Each row of the table below is one of 12 single layers. The columns give the mean nearest-neighbour distance and minimum direct gap, which we calculated with LDA in SIESTA.

| crystal | mean nearest-neighbour distance (Å) | minimum direct gap (eV) |
|---|---|---|
| Tl2O | 2.50 | 0.7 |
| Sc2Pb2S5 | 2.67 | 1.5 |
| GeSe | 2.54 | 1.0 |
| PbI2 | 3.19 | 2.9 |
| WSeS | 2.44 | 1.9 |
| Cd2AsI | 2.65 | 0.4 |
| ScSbTe3 | 2.90 | 1.1 |
| InS | 2.51 | 2.2 |
| CdGe5O6 | 1.99 | 1.4 |
| Tl2Se | 2.97 | 1.5 |
| Tl2S | 2.86 | 1.4 |
| MgCl2 | 2.48 | 6.4 |

In this set of crystals, the minimum direct gap told us little about the mean nearest-neighbour distance. We saw no clear pattern between them. Looking down the minimum direct gap column, we found the largest value for MgCl2 (6.4 eV) and the smallest for Cd2AsI (0.4 eV).